### A table of maximum gap near the Fermi level and outward shift of the neighbours for point defects in crystals that contain indium

Here, 9 point defects in crystals that contain indium are listed with their maximum gap near the Fermi level and outward shift of the neighbours. Each value was computed with r2SCAN in VASP.

| crystal | crystal structure | defect | max. gap near the Fermi level (eV) | mean outward shift of neighbours (Å) |
|---|---|---|---|---|
| Al3InN4 | P-43m | N vacancy, cell of 31 atoms | 2.7 | −0.001 |
| Sc2Al2InN5 | R-3m | Al vacancy, cell of 39 atoms | 1.9 | 0.125 |
| Al2Ga2InN5 | R3m | N vacancy (next to 4 Al), cell of 29 atoms | 1.6 | 0.071 |
| Al5InAs5P | Cm | As vacancy (site 1 of 5), cell of 35 atoms | 0.8 | −0.204 |
| Sc2AlIn2N5 | C2/m | N vacancy (next to 2 In and 4 Sc), cell of 29 atoms | 0.8 | −0.006 |
| GaInP2 | R3m | Ga vacancy, cell of 27 atoms | 0.7 | −0.668 |
| AlIn2As3 | P3m1 | Al vacancy, cell of 23 atoms | 0.6 | −0.108 |
| GaInAs2 | P3m1 | As vacancy (next to 1 Ga and 3 In), cell of 35 atoms | 0.5 | −0.214 |
| In6As5P | Cm | In vacancy (site 6 of 6), cell of 23 atoms | 0.3 | −0.171 |

The columns for maximum gap near the Fermi level and outward shift of the neighbours show a trend. The outward shift of the neighbours mostly increases as the maximum gap near the Fermi level increases. The trend does not hold for the Ga vacancy in GaInP2 and the In vacancy in In6As5P. The Ga vacancy in GaInP2 has a maximum gap near the Fermi level of 0.7 eV, while the In vacancy in In6As5P has 0.3 eV. However, the Ga vacancy in GaInP2 has an outward shift of the neighbours of −0.668 Å, which is smaller than the −0.171 Å of the In vacancy in In6As5P.